This entry holds the effective electron mass, minimum direct gap and formation energy of 11 crystals that contain tungsten, as calculated with rVV10 in VASP 6.6.1.

```
crystal,electron mass (mₑ),minimum direct gap (eV),formation energy (eV/atom)
WMoO6 (Pmc2_1),0.878,2.37,-2.180
WMoO6 (Pmn2_1),0.830,2.23,-2.179
WMo3S8 (P-6m2),0.681,1.41,-0.946
WSe2 (P6_3/mmc),0.522,1.40,-0.449
Cr3WO12 (Pm),1.821,1.28,-1.802
WMo3Te4Se4 (Imm2),0.565,0.93,-0.328
WTe2 (P6_3/mmc),0.457,0.89,0.035
WMoTe4 (P-6m2),0.497,0.83,-0.068
W4Te7Se (Pm),0.565,0.78,-0.016
WMo3Te6Se2 (Imm2),0.775,0.73,-0.209
W4Te7Se (P3m1),0.530,0.56,-0.013
```

The largest effective electron mass in the table belongs to Cr3WO12 (1.821 mₑ), the smallest to WTe2 (0.457 mₑ). There is a tendency for the effective electron mass to go down as the formation energy goes up, with some exceptions.

W4Te7Se (Pm) and WSe2 go against this tendency. W4Te7Se (Pm) has the higher formation energy (−0.016 eV/atom against −0.449 eV/atom), yet its effective electron mass is larger (0.565 mₑ against 0.522 mₑ). The same kind of departure appears for W4Te7Se (P3m1) and WMoTe4. Here W4Te7Se (P3m1) reaches a higher formation energy, −0.013 eV/atom as opposed to −0.068 eV/atom, and still its effective electron mass is larger, at 0.530 mₑ compared with 0.497 mₑ for WMoTe4.